We used VASP 6.6.1 with PBE to calculate the lattice parameter b, formation energy and lattice parameter a of 11 crystals of space group Fddd that contain carbon. The table shows what came out. Only the mean atomic mass is not a calculated result here. It follows from the formula alone.

<table>
<tr><th>crystal</th><th>mean atomic mass (u)</th><th>b (Å)</th><th>formation energy (eV/atom)</th><th>a (Å)</th></tr>
<tr><td>NdNi2C2</td><td>57.1</td><td>8.97</td><td>0.037</td><td>5.88</td></tr>
<tr><td>SmCo2C2</td><td>58.4</td><td>8.77</td><td>-0.147</td><td>5.90</td></tr>
<tr><td>KC8</td><td>15.0</td><td>8.62</td><td>-0.147</td><td>4.98</td></tr>
<tr><td>CsC8</td><td>25.4</td><td>8.61</td><td>-0.172</td><td>4.97</td></tr>
<tr><td>SmMn2C2</td><td>56.9</td><td>8.46</td><td>-0.239</td><td>6.17</td></tr>
<tr><td>ScCr2C2</td><td>34.6</td><td>8.17</td><td>-0.257</td><td>6.49</td></tr>
<tr><td>YFe2C2</td><td>44.9</td><td>8.41</td><td>-0.278</td><td>5.93</td></tr>
<tr><td>ErFe2C2</td><td>60.6</td><td>8.35</td><td>-0.284</td><td>5.93</td></tr>
<tr><td>TmFe2C2</td><td>60.9</td><td>8.33</td><td>-0.286</td><td>5.94</td></tr>
<tr><td>DyMn2C2</td><td>59.3</td><td>8.35</td><td>-0.290</td><td>6.19</td></tr>
<tr><td>TmMn2C2</td><td>60.6</td><td>8.28</td><td>-0.302</td><td>6.21</td></tr>
</table>

Of all the crystals in the table, ScCr2C2 has the largest lattice parameter a (6.49 Å) and CsC8 the smallest (4.97 Å). When we compare the lattice parameter b with the lattice parameter a, we see that a larger lattice parameter b usually comes with a smaller lattice parameter a. This does not hold for SmMn2C2 and ErFe2C2, though: the lattice parameter b of SmMn2C2 is larger (8.46 Å compared with 8.35 Å), yet its lattice parameter a is larger than that of ErFe2C2 (6.17 Å compared with 5.93 Å). On average, the lattice parameter a is 6.19 Å for the 3 crystals that contain manganese and 5.75 Å for the rest.